Crystals that contain indium: calculated minimum direct gap, density and mean nearest-neighbour distance

I ran PBE calculations in Quantum ESPRESSO for 10 crystals that contain indium, and the table gives the resulting minimum direct gap, density and mean nearest-neighbour distance. I took the mean atomic mass directly from the formula, as it did not come out of the calculations.

```json
[
  {"crystal": "InI (CsCl type)", "minimum direct gap (eV)": 1.2, "mean atomic mass (u)": 120.86, "density (g/cm³)": 5.3, "mean nearest-neighbour distance (Å)": 3.666},
  {"crystal": "Al3InSb4 (Pmm2)", "minimum direct gap (eV)": 0.7, "mean atomic mass (u)": 85.35, "density (g/cm³)": 4.5, "mean nearest-neighbour distance (Å)": 2.712},
  {"crystal": "Al3InAs2P2 (Fmm2)", "minimum direct gap (eV)": 1.5, "mean atomic mass (u)": 50.94, "density (g/cm³)": 3.6, "mean nearest-neighbour distance (Å)": 2.439},
  {"crystal": "Al3InP4 (Amm2)", "minimum direct gap (eV)": 1.5, "mean atomic mass (u)": 39.96, "density (g/cm³)": 3.0, "mean nearest-neighbour distance (Å)": 2.402},
  {"crystal": "Sc6InN7 (R-3m)", "minimum direct gap (eV)": 1.2, "mean atomic mass (u)": 34.47, "density (g/cm³)": 4.9, "mean nearest-neighbour distance (Å)": 2.262},
  {"crystal": "Sc6InN7 (C2/m)", "minimum direct gap (eV)": 1.2, "mean atomic mass (u)": 34.47, "density (g/cm³)": 4.9, "mean nearest-neighbour distance (Å)": 2.213},
  {"crystal": "GaInO3 (I4/mcm)", "minimum direct gap (eV)": 0.5, "mean atomic mass (u)": 46.51, "density (g/cm³)": 6.8, "mean nearest-neighbour distance (Å)": 2.010},
  {"crystal": "ScAl2InO6 (R3)", "minimum direct gap (eV)": 3.5, "mean atomic mass (u)": 30.97, "density (g/cm³)": 5.0, "mean nearest-neighbour distance (Å)": 1.940},
  {"crystal": "In2GeSnO7 (Cm)", "minimum direct gap (eV)": 1.7, "mean atomic mass (u)": 48.45, "density (g/cm³)": 5.6, "mean nearest-neighbour distance (Å)": 1.907},
  {"crystal": "YInSi2O7 (C2)", "minimum direct gap (eV)": 3.5, "mean atomic mass (u)": 33.81, "density (g/cm³)": 4.4, "mean nearest-neighbour distance (Å)": 1.745}
]
```

Crystals with a higher mean atomic mass mostly had a larger mean nearest-neighbour distance as well. This did not hold for In2GeSnO7 compared with Sc6InN7 (R-3m). With a higher mean atomic mass of 48.45 u against 34.47 u, In2GeSnO7 still had a smaller mean nearest-neighbour distance, 1.907 Å against 2.262 Å. In terms of mean nearest-neighbour distance, InI was at the top with 3.666 Å and YInSi2O7 at the bottom with 1.745 Å.

Whether all of these crystals can be made was not something the calculations could show, and a few exist only on paper.